### Values of distance to the site's neighbours, change in volume per atom and maximum gap near the Fermi level calculated for indium-doped crystals that contain oxygen

The 11 indium-doped crystals that contain oxygen in the table were treated with PBEsol in Quantum ESPRESSO 7.5, and their distance to the site's neighbours, change in volume per atom and maximum gap near the Fermi level are given as calculated.

```json
[
  {"crystal": "Hf2SiSnO8", "crystal structure": "I-4m2", "defect": "In-doped, cell of 48 atoms", "mean distance to neighbours (Å)": 1.99, "change in volume (%)": 2.293, "max. gap near the Fermi level (eV)": 3.08},
  {"crystal": "Zn2SiO4", "crystal structure": "I-42d", "defect": "In-doped, cell of 28 atoms", "mean distance to neighbours (Å)": 2.03, "change in volume (%)": 4.809, "max. gap near the Fermi level (eV)": 2.15},
  {"crystal": "MgZnCd2O4", "crystal structure": "Pm", "defect": "In-doped, cell of 32 atoms", "mean distance to neighbours (Å)": 2.07, "change in volume (%)": 2.110, "max. gap near the Fermi level (eV)": 0.23},
  {"crystal": "Zn2GeSnO6", "crystal structure": "R3", "defect": "In-doped, cell of 40 atoms", "mean distance to neighbours (Å)": 2.08, "change in volume (%)": 2.812, "max. gap near the Fermi level (eV)": 1.16},
  {"crystal": "ZnSnO3", "crystal structure": "R3c", "defect": "In-doped, cell of 40 atoms", "mean distance to neighbours (Å)": 2.09, "change in volume (%)": 2.425, "max. gap near the Fermi level (eV)": 1.00},
  {"crystal": "SiGeSn2O8", "crystal structure": "Cmmm", "defect": "In-doped, cell of 48 atoms", "mean distance to neighbours (Å)": 2.12, "change in volume (%)": 2.137, "max. gap near the Fermi level (eV)": 1.42},
  {"crystal": "ScAlO3", "crystal structure": "R3c", "defect": "In-doped, cell of 40 atoms", "mean distance to neighbours (Å)": 2.12, "change in volume (%)": 3.758, "max. gap near the Fermi level (eV)": 4.68},
  {"crystal": "Al3GaO6", "crystal structure": "R3", "defect": "In-doped, cell of 40 atoms", "mean distance to neighbours (Å)": 2.13, "change in volume (%)": 1.837, "max. gap near the Fermi level (eV)": 4.41},
  {"crystal": "MgO", "crystal structure": "wurtzite", "defect": "In-doped, cell of 36 atoms", "mean distance to neighbours (Å)": 2.13, "change in volume (%)": 2.792, "max. gap near the Fermi level (eV)": 2.78},
  {"crystal": "HfSnO4", "crystal structure": "Cmmm", "defect": "In-doped, −0.8% biaxial strain in the (010) plane, cell of 24 atoms", "mean distance to neighbours (Å)": 2.13, "change in volume (%)": 0.519, "max. gap near the Fermi level (eV)": 2.66},
  {"crystal": "ScGaCu2O4", "crystal structure": "P-3m1", "defect": "In-doped, cell of 32 atoms", "mean distance to neighbours (Å)": 2.16, "change in volume (%)": 2.726, "max. gap near the Fermi level (eV)": 0.96}
]
```

Between the distance to the site's neighbours and the maximum gap near the Fermi level of these crystals there is no clear connection. Splitting the table into the 4 crystals that contain zinc and the rest gives a mean maximum gap near the Fermi level of 1.14 eV for the first group and 2.86 eV for the second.